Volume per atom, maximum zone-centre phonon frequency without LO shift and minimum optical phonon frequency of crystals of space group P-6

This table lists the volume per atom, maximum zone-centre phonon frequency without LO shift and minimum optical phonon frequency of 10 crystals of space group P-6. We calculate all values with r2SCAN in the unnamed plane-wave code.

```
crystal    volume per atom (Å³)  max. phonon at Γ, no LO shift (cm⁻¹)  min. optical phonon at Γ (cm⁻¹)
Ta2NbN3                  11.410                                681.76                           151.17
Ta2MoN3                  11.212                                673.20                           141.49
Ta2WN3                   11.188                                664.58                           138.27
CaZnGeSe3                24.672                                186.20                          −140.96
Ge3Sn3N8                 14.296                                869.57                           −58.28
CaCuGeSe3                23.477                                269.55                          −116.87
CaMgGeSe3                25.386                                214.14                          −147.43
Ta2VN3                   10.665                                693.42                           152.66
Hf3Sn3N8                 16.785                                804.68                            53.43
Si3Ge3N8                 11.313                               1002.68                           145.31
```

The volume per atom and the minimum optical phonon frequency tend to move in opposite directions: a larger volume per atom usually comes with a lower minimum optical phonon frequency. Ta2NbN3 breaks the pattern relative to Ta2WN3. Its volume per atom is larger (11.410 Å³ against 11.188 Å³), while its minimum optical phonon frequency is higher (151.17 cm⁻¹ against 138.27 cm⁻¹). At 25.386 Å³, the volume per atom of CaMgGeSe3 is the largest in the table. Ta2VN3 sits at the other end with 10.665 Å³. A negative value in the phonon table marks an imaginary frequency, and an imaginary frequency shows that the structure is not stable in this form.